# Overview of band gaps in crystals that contain calcium

The table lists the band gaps of 10 crystals that contain calcium, calculated with PBE in SIESTA. Geometries come from a prior relaxation with PBEsol. Mean atomic masses are taken from the chemical formulas, not from the calculations.

| crystal | structure | band gap (eV) | mean atomic mass (u) |
|---|---|---|---|
| SrCa3Ti2Pb2O12 | P-4 | 1.7 | 45.50 |
| CaMgO2 | R-3m | 4.4 | 24.10 |
| Ca2TiPbO6 | I4/m | 1.6 | 43.12 |
| Sr3CaMg8 | P3m1 | 0.0 | 41.45 |
| Ca3CdO4 | P4/mmm | 1.9 | 37.08 |
| CaMgSi2O6 | R-3 | 5.3 | 21.65 |
| BaCaTi2O6 | Amm2 | 2.1 | 36.91 |
| CaBe2Ge2 | P4/nmm | 0.0 | 40.67 |
| Ca2TiSnO6 | Pmm2 | 2.7 | 34.27 |
| Ca3SbPO8 | R3m | 3.2 | 30.84 |

Crystals with a higher mean atomic mass tend to have a smaller band gap, though not without exception. SrCa3Ti2Pb2O12 is an exception to this: its mean atomic mass is higher than that of CaBe2Ge2 (45.50 u against 40.67 u), yet its band gap is larger (1.7 eV against 0.0 eV).

Compared with measurement, band gaps from PBE are usually too small.